### Calculated values of maximum gap near the Fermi level and defect formation energy across silicon vacancies in crystals that contain germanium

Using PBE as implemented in VASP, we computed the maximum gap near the Fermi level and defect formation energy of 12 silicon vacancies in crystals that contain germanium. The table below summarizes these values.

```json
[
  {"crystal": "Si2GeN4", "crystal structure": "Imma", "defect": "Si vacancy (6-fold site), cell of 27 atoms", "max. gap near the Fermi level (eV)": 1.6, "defect formation energy (eV)": 8.11},
  {"crystal": "SiGeS4", "crystal structure": "I-4", "defect": "Si vacancy, cell of 29 atoms", "max. gap near the Fermi level (eV)": 2.0, "defect formation energy (eV)": 3.54},
  {"crystal": "Si4GeSnN8", "crystal structure": "Pm", "defect": "Si vacancy (site 4 of 4), cell of 27 atoms", "max. gap near the Fermi level (eV)": 1.4, "defect formation energy (eV)": 10.75},
  {"crystal": "Si6GeC5", "crystal structure": "P31m", "defect": "Si vacancy (site 3 of 3), cell of 35 atoms", "max. gap near the Fermi level (eV)": 0.7, "defect formation energy (eV)": 2.67},
  {"crystal": "SiGe2", "crystal structure": "I-4m2", "defect": "Si vacancy, cell of 29 atoms", "max. gap near the Fermi level (eV)": 0.2, "defect formation energy (eV)": 2.62},
  {"crystal": "Si5Ge3", "crystal structure": "P3m1", "defect": "Si vacancy (site 4 of 5), cell of 31 atoms", "max. gap near the Fermi level (eV)": 0.2, "defect formation energy (eV)": 2.41},
  {"crystal": "Si3Ge2O10", "crystal structure": "Imm2", "defect": "Si vacancy (site 1 of 2), cell of 29 atoms", "max. gap near the Fermi level (eV)": 3.1, "defect formation energy (eV)": 11.89},
  {"crystal": "Si3Ge3N8", "crystal structure": "R3", "defect": "Si vacancy, cell of 27 atoms", "max. gap near the Fermi level (eV)": 1.9, "defect formation energy (eV)": 9.63},
  {"crystal": "Si5Ge", "crystal structure": "P3m1", "defect": "Si vacancy (site 9 of 10), cell of 47 atoms", "max. gap near the Fermi level (eV)": 0.4, "defect formation energy (eV)": 2.85},
  {"crystal": "SiGe", "crystal structure": "Imm2", "defect": "Si vacancy (site 4 of 5), cell of 49 atoms", "max. gap near the Fermi level (eV)": 0.2, "defect formation energy (eV)": 3.15},
  {"crystal": "SiGeN2O", "crystal structure": "Cm", "defect": "Si vacancy, cell of 29 atoms", "max. gap near the Fermi level (eV)": 2.3, "defect formation energy (eV)": 12.36},
  {"crystal": "Si2GeO6", "crystal structure": "C2", "defect": "Si vacancy, cell of 35 atoms", "max. gap near the Fermi level (eV)": 2.5, "defect formation energy (eV)": 13.98}
]
```

The mean maximum gap near the Fermi level is 2.6 eV among the 3 crystals that contain oxygen and 1.0 eV among the rest. The maximum gap near the Fermi level and the defect formation energy largely move together, so a larger maximum gap near the Fermi level mostly comes with a higher defect formation energy. Compare the Si vacancy in SiGeS4 with the Si vacancy in Si4GeSnN8. The maximum gap near the Fermi level is larger for the Si vacancy in SiGeS4 (2.0 eV against 1.4 eV), but the defect formation energy of the Si vacancy in SiGeS4 is lower (3.54 eV against 10.75 eV).

The defects studied carry no charge, and their energies are for atoms exchanged with the pure elements.